Below are 10 films that contain aluminium. Their band gap and electron affinity come from calculations with PBE, run in GPAW. The atomic positions and cell shapes had already been relaxed with r2SCAN. The present calculations start from those structures.

| crystal | crystal structure | film | band gap (eV) | electron affinity (eV) |
|---|---|---|---|---|
| Al2GaSb2As(010) | Imm2 | 12.7 Å | 0.51 | 4.26 |
| AlSb(110) | zinc blende | 10.9 Å | 0.62 | 4.06 |
| AlAgO2(010) | Pna2_1 | 10.3 Å | 0.82 | 4.99 |
| GaAlSb2(010) | Pmc2_1 | 7.5 Å | 0.83 | 3.75 |
| Al2GaAs3(11-20) | P3m1 | 10.1 Å | 0.85 | 4.23 |
| AlGaIn2P4(010) | Cm | 10.1 Å | 1.16 | 4.13 |
| AlGaBAs3(11-20) | P3m1 | 3.8 Å | 1.67 | 3.64 |
| AlInP2(100) | Pmn2_1 | 8.0 Å | 1.97 | 3.59 |
| AlGa2N3(100) | Imm2 | 9.5 Å | 2.01 | 3.69 |
| AlN(110) | zinc blende | 7.8 Å | 2.37 | 3.03 |

On the whole, a larger band gap goes with a smaller electron affinity in this table. A few crystals may not follow this. The tendency does not hold everywhere. Take Al2GaAs3(11-20) and AlSb(110). The band gap of Al2GaAs3(11-20) is 0.85 eV and that of AlSb(110) is 0.62 eV, so Al2GaAs3(11-20) has the larger band gap. Even so, the electron affinity of Al2GaAs3(11-20) is larger than that of AlSb(110), 4.23 eV compared with 4.06 eV. Another exception is AlGaIn2P4(010) compared with GaAlSb2(010). AlGaIn2P4(010) has the larger band gap, 1.16 eV against 0.83 eV. Yet its electron affinity is larger, 4.13 eV compared with 3.75 eV.